**Calculated mean nearest-neighbour distance and surface energy of films with (0001) faces**

For 6 films with (0001) faces, the mean nearest-neighbour distance and surface energy were computed with LDA, using CP2K 2026.2. The results are given in the table.

\begin{tabular}{lrrrr}
\hline
crystal & crystal structure & film & mean nearest-neighbour distance (Å) & surface energy (J/m²) \\
\hline
Sb(0001) & R-3m & 14.7 Å & 2.901 & 0.329 \\
In(0001) & P6\_3/mmc & 5.4 Å & 3.270 & 0.480 \\
Te(0001) & P3\_121 & 4.0 Å & 2.601 & 0.671 \\
Al(0001) & P6\_3/mmc & 11.8 Å & 2.790 & 0.983 \\
Ag(0001) & P6\_3/mmc & 4.7 Å & 2.848 & 1.138 \\
Sc(0001) & hcp & 10.2 Å & 3.066 & 1.455 \\
\hline
\end{tabular}

Looking at the mean nearest-neighbour distance column, the largest value is 3.270 Å for In(0001) and the smallest is 2.601 Å for Te(0001). In this table there is no clear relation between the surface energy and the mean nearest-neighbour distance.